# Computed mean nearest-neighbour distance and density of selected crystals that contain silicon

The following mean nearest-neighbour distance and density of 12 crystals that contain silicon come from calculations I ran in CP2K with LDA. Note on the table: the mean atomic mass is taken from the formula and is not a calculated quantity.

```
crystal             mean nearest-neighbour distance (Å)  mean atomic mass (u)  density (g/cm³)
Zn3Al2Si3N8 (Pm)                                   1.79                  27.9              4.6
Mg2SiSnN4 (I-4)                                    1.87                  31.4              4.4
Si2SnC3 (I-4m2)                                    1.93                  35.2              5.0
Si5Ge2PbC4 (R3)                                    2.00                  45.1              5.3
Si2GeC (R3m)                                       2.01                  35.2              4.0
V2SiS2N2 (P-6m2)                                   2.05                  31.7              4.7
SnGeSiC (Pmn2_1)                                   2.06                  57.9              5.5
Si4Ge3Sn4C5 (P3m1)                                 2.07                  54.1              5.5
Co3NiSi8 (R-3m)                                    2.27                  38.3              5.2
Co2Ni2SiGe3 (Pm)                                   2.27                  60.2              8.2
Ni4SiGe3 (Pm)                                      2.27                  60.1              8.1
MnCoSi (P6_3/mmc)                                  2.31                  47.3              7.4
```

Of all entries, MnCoSi shows the largest mean nearest-neighbour distance (2.31 Å) and Zn3Al2Si3N8 the smallest (1.79 Å). Where the mean nearest-neighbour distance is larger, the density tends to be higher too. The tendency does not hold for Co3NiSi8 and SnGeSiC. Although Co3NiSi8 has the larger mean nearest-neighbour distance, 2.27 Å compared with 2.06 Å, its density of 5.2 g/cm³ is lower than the 5.5 g/cm³ of SnGeSiC. Si2GeC and Zn3Al2Si3N8 likewise go against the tendency. Although Si2GeC has the larger mean nearest-neighbour distance of the two, at 2.01 Å versus 1.79 Å for Zn3Al2Si3N8, its density of 4.0 g/cm³ is lower than that of Zn3Al2Si3N8, which is 4.6 g/cm³.